**Calculated volume per atom and density for crystals that contain strontium**

For 6 crystals that contain strontium, the volume per atom and density were calculated at the SevenNet-l3i5 level in SevenNet. The results are tabulated below. The mean atomic mass listed was obtained from the formula of each crystal.

```
crystal,volume per atom (Å³),mean atomic mass (u),density (g/cm³)
SrRuO3 (Pnma),12.60,47.34,6.238
BaSrCoNiO5 (Pmmm),13.39,46.95,5.824
Sr2NbRuO6 (C2/m),13.07,46.52,5.910
SrCu2O3 (Cmmm),13.60,43.78,5.344
SrVN2 (P2_1/c),15.34,41.64,4.507
Sr2FeNiO6 (P4/mmm),11.91,38.58,5.377
```

The volume per atom ranged from 11.91 Å³ for Sr2FeNiO6 to 15.34 Å³ for SrVN2. As a rule, where the volume per atom was larger, the density was lower. Sr2NbRuO6 and Sr2FeNiO6 went against this trend. Sr2NbRuO6 had the larger volume per atom of the two (13.07 Å³ against 11.91 Å³), yet its density was higher: 5.910 g/cm³ against 5.377 g/cm³. Sr2NbRuO6 was the denser of the two even though its volume per atom was larger. Its atoms were heavier on average, 46.52 u against 38.58 u for Sr2FeNiO6, and since density is mean atomic mass over volume per atom, this accounted for the difference.